For 7 crystals that contain niobium, the table gives the minimum optical phonon frequency and density of states at the Fermi level as PBE+D3(BJ) calculations in the unnamed plane-wave code yield them.

| crystal | structure | min. optical phonon at Γ (cm⁻¹) | DOS at the Fermi level (states/eV per atom) |
|---|---|---|---|
| NbPtS4 | P2/m | -151.87 | 0.67 |
| NbTe2 | CdI2 type | 112.44 | 0.66 |
| NbSeS | P6_3mc | 18.87 | 0.99 |
| NbMoS4 | P-6m2 | 29.85 | 0.43 |
| NbTe2 | P6_3/mmc | 31.76 | 1.11 |
| NbWTe2S2 | P3m1 | 26.08 | 0.81 |
| NbWSeS3 | P3m1 | 27.79 | 0.45 |

- The minimum optical phonon frequency varies from crystal to crystal without any evident link to the density of states at the Fermi level.
- With almost equal density of states at the Fermi level (0.67 states/eV per atom for NbPtS4, 0.66 states/eV per atom for NbTe2 (CdI2 type)), the two crystals still reach quite different values of minimum optical phonon frequency, -151.87 cm⁻¹ and 112.44 cm⁻¹.
- The 3 crystals that contain tellurium have a mean minimum optical phonon frequency of 56.76 cm⁻¹, the others one of -18.84 cm⁻¹.

Negative values in this table denote imaginary phonon frequencies. Where one appears, the structure is not stable in this form.